For 6 crystals of space group P3m1, the band gap and effective hole mass were calculated in Quantum ESPRESSO 7.5 at the LDA level and are listed in the table.

```
crystal,band gap (eV),hole mass (mₑ)
Cu5AgCl6,0.360,0.838
BeCdNCl,0.498,0.460
TiSi2C3,0.596,0.451
HfSi5C6,0.984,0.837
YAgSe2,1.450,0.362
LaInO3,1.627,1.647
```

In this set, the band gap does not follow the effective hole mass in any clear way. The largest band gap in the table belongs to LaInO3 (1.627 eV), the smallest to Cu5AgCl6 (0.360 eV). Close in effective hole mass (0.838 mₑ against 0.837 mₑ), Cu5AgCl6 and HfSi5C6 still differ clearly in band gap (0.360 eV against 0.984 eV).